We run VASP with PBE on 7 crystals of space group Pca2_1 and report their calculated band gap and formation energy in the table. The formula alone fixes the mean atomic mass, so the calculations do not affect it.

\begin{tabular}{lrrr}
\hline
crystal & band gap (eV) & formation energy (eV/atom) & mean atomic mass (u) \\
\hline
HfO2 & 4.3 & -3.5415 & 70.2 \\
ZrO2 & 3.8 & -3.4355 & 41.1 \\
Al2SbAs & 1.2 & -0.3029 & 62.7 \\
TiS2 & 0.4 & -1.0969 & 37.3 \\
ZnSnN2 & 0.0 & 0.1151 & 53.0 \\
TiNbO4 & 0.0 & -2.7965 & 34.1 \\
MnPBr & 0.0 & -0.1361 & 55.3 \\
\hline
\end{tabular}

Crystals with a higher formation energy mostly have a smaller band gap. Al2SbAs and TiNbO4 run against this tendency: Al2SbAs has the higher formation energy of the two (-0.3029 eV/atom against -2.7965 eV/atom), yet its band gap, 1.2 eV, is larger than that of TiNbO4, 0.0 eV.